Table of band gap and density for crystals of space group P-4m2

The values in the following table are band gap and density for 10 crystals of space group P-4m2, all computed with r2SCAN in the unnamed code.

\begin{tabular}{lrr}
\hline
crystal & band gap (eV) & density (g/cm³) \\
\hline
CaZnO2 & 1.653 & 4.41 \\
Al2WMo5 & 0.000 & 9.82 \\
In6BiSb5 & 0.000 & 5.83 \\
Ga3CuP2Se2 & 0.849 & 4.87 \\
CsRb3Pt2Cl12 & 2.173 & 3.91 \\
Al6BiSb5 & 1.360 & 4.53 \\
InAuSb2 & 0.000 & 7.19 \\
InAlN2 & 1.537 & 5.51 \\
GaIn3Sb2As2 & 0.000 & 5.54 \\
HgPbS2 & 0.755 & 6.40 \\
\hline
\end{tabular}

Of all entries, Al2WMo5 shows the highest density (9.82 g/cm³) and CsRb3Pt2Cl12 the lowest (3.91 g/cm³). Crystals with a higher density tend to have a smaller band gap, though not in every case. For HgPbS2 and GaIn3Sb2As2 the order is different: HgPbS2 has the higher density (6.40 g/cm³ versus 5.54 g/cm³), while its band gap (0.755 eV) is larger than that of GaIn3Sb2As2 (0.000 eV). A pair close in density but not in band gap is InAlN2 and GaIn3Sb2As2: density 5.51 g/cm³ and 5.54 g/cm³, band gap 1.537 eV and 0.000 eV.